Debye temperature, volume per atom, formation energy and shear modulus: values for crystals of three elements

Listed here are 11 crystals of three elements with their Debye temperature, volume per atom, formation energy and shear modulus. The values were calculated with SevenNet-l3i5, using SevenNet 0.13.0.

```
crystal,structure,elastic Debye temperature (K),volume per atom (Å³),formation energy (eV/atom),shear modulus (GPa)
Mg5Zn2O7,Immm,687,9.8,-2.303,87
MnCoNi6,Pmm2,445,11.0,-0.035,78
Mg3ZnF8,Immm,531,11.5,-3.268,45
TiTeO4,Cmmm,545,12.4,-1.880,77
Ga6PN5,Cm,491,12.9,-0.322,67
CdCuO2,R3m,216,14.3,-0.627,15
ScTaFe2,Heusler,311,14.6,-0.249,49
TiCr2Ge6,C222,361,14.8,-0.127,52
TiNbAl4,Amm2,414,16.1,-0.435,42
GaAg6Sb,Pmm2,132,18.9,0.006,10
MnCdS2,P-3m1,192,19.4,-0.505,12
```

A higher Debye temperature generally goes with a higher shear modulus in this table, with some exceptions. One exception is Mg3ZnF8: its Debye temperature of 531 K is higher than the 445 K of MnCoNi6, but its shear modulus, 45 GPa, is lower than that of MnCoNi6, 78 GPa. In this table the highest shear modulus belongs to Mg5Zn2O7 (87 GPa) and the lowest to GaAg6Sb (10 GPa).